**Calculated volume per atom and minimum optical phonon frequency of crystals of two elements**

This table contains 7 crystals of two elements and their volume per atom and minimum optical phonon frequency, each calculated with WC in ABINIT.

\begin{tabular}{lrrr}
\hline
crystal & structure & volume per atom (Å³) & min. optical phonon at Γ (cm⁻¹) \\
\hline
Ag2O & Pn-3m & 17.462 & 41 \\
Al2Ir & antifluorite & 16.752 & 245 \\
CaF2 & fluorite & 13.238 & 250 \\
SrF2 & fluorite & 15.880 & 213 \\
Al2Pt & antifluorite & 17.182 & 237 \\
BaF2 & fluorite & 19.438 & 183 \\
PbF2 & fluorite & 17.113 & 118 \\
\hline
\end{tabular}

In most cases, a higher minimum optical phonon frequency goes with a smaller volume per atom. The tendency does not hold for Al2Ir and SrF2. Although Al2Ir has the higher minimum optical phonon frequency, 245 cm⁻¹ compared with 213 cm⁻¹, its volume per atom of 16.752 Å³ is larger than the 15.880 Å³ of SrF2.